## Calculated volume per atom, density and formation energy, crystals that contain nitrogen

Below are volume per atom, density and formation energy for 6 crystals that contain nitrogen. All numbers come from our own PBEsol+SOC calculations in VASP 6.6.1.

| crystal | volume per atom (Å³) | density (g/cm³) | formation energy (eV/atom) |
|---|---|---|---|
| ZrN (rock salt) | 11.8 | 7.397 | -1.97 |
| ZrHfN2 (P4/mmm) | 11.6 | 10.686 | -1.96 |
| HfN (rock salt) | 11.3 | 14.112 | -1.96 |
| TiMoN2 (P-3m1) | 9.6 | 7.421 | -1.20 |
| HfMoN2 (P-3m1) | 10.7 | 11.773 | -1.06 |
| ZrMoN2 (P-3m1) | 10.9 | 8.230 | -1.05 |

The volume per atom is largest for ZrN (11.8 Å³) and smallest for TiMoN2 (9.6 Å³). We see a general tendency for a larger volume per atom to go with a lower formation energy. Not every pair follows the pattern. For ZrMoN2 and TiMoN2, the volumes per atom are 10.9 Å³ and 9.6 Å³, so ZrMoN2 has the larger volume per atom, yet the formation energies are -1.05 eV/atom and -1.20 eV/atom, and the formation energy of ZrMoN2 is the higher one.